Crystals of space group P6_322: band gaps

For 8 crystals of space group P6_322 I calculated the band gaps with PBE, using Quantum ESPRESSO, and collected the results below. These runs start from structures that PBEsol had already relaxed. Mean atomic mass comes from the formula alone, not from the calculations.

| crystal | band gap (eV) | mean atomic mass (u) |
|---|---|---|
| Zr3O | 0.000 | 72.42 |
| SnO2 | 2.116 | 50.24 |
| Ni3N | 0.000 | 47.52 |
| V3N | 0.000 | 41.71 |
| GeO2 | 3.338 | 34.88 |
| Mg3N | 0.000 | 21.73 |
| SiO2 | 5.518 | 20.03 |
| CO2 | 5.652 | 14.67 |

The series CO2 5.652 eV, SiO2 5.518 eV, GeO2 3.338 eV, SnO2 2.116 eV swaps one element for the next one down the group, and the band gap drops every time. As a rule, though with exceptions, the band gap is smaller where the mean atomic mass is higher. Compare SnO2 and Mg3N: SnO2 has a mean atomic mass of 50.24 u and Mg3N one of 21.73 u, so SnO2 has the higher mean atomic mass. Its band gap is larger, though: 2.116 eV for SnO2, 0.000 eV for Mg3N. The 5 crystals that contain oxygen have a mean band gap of 3.325 eV, the others one of 0.000 eV.